### Table: band gap and mean nearest-neighbour distance, crystals of three elements

Table of band gap and mean nearest-neighbour distance, calculated with r2SCAN+D3(BJ) in the unnamed plane-wave code, covering 7 crystals of three elements. Mean atomic mass comes straight from the formula, not from the calculations.

| crystal | mean atomic mass (u) | band gap (eV) | mean nearest-neighbour distance (Å) |
|---|---|---|---|
| KNbO3 (R3m) | 36 | 2.660 | 2.0671 |
| GaIn3Se4 (Pm) | 91 | 0.847 | 2.5690 |
| Bi2TeSe2 (R3m) | 141 | 0.639 | 2.9700 |
| GaInTe2 (P6_3mc) | 110 | 0.535 | 2.6826 |
| Mo4Se3S5 (P3m1) | 65 | 0.476 | 2.4430 |
| Ga2InSb3 (I-4m2) | 103 | 0.234 | 2.6812 |
| PtTeSe (P-3m1) | 134 | 0.000 | 2.6128 |

Of all entries, Bi2TeSe2 shows the largest mean nearest-neighbour distance (2.9700 Å) and KNbO3 the smallest (2.0671 Å). There is a general tendency here for a higher mean atomic mass to go with a larger mean nearest-neighbour distance. The trend fails for PtTeSe and GaInTe2. Although the mean atomic mass of PtTeSe is higher (134 u, against 110 u), its mean nearest-neighbour distance is smaller, at 2.6128 Å against 2.6826 Å.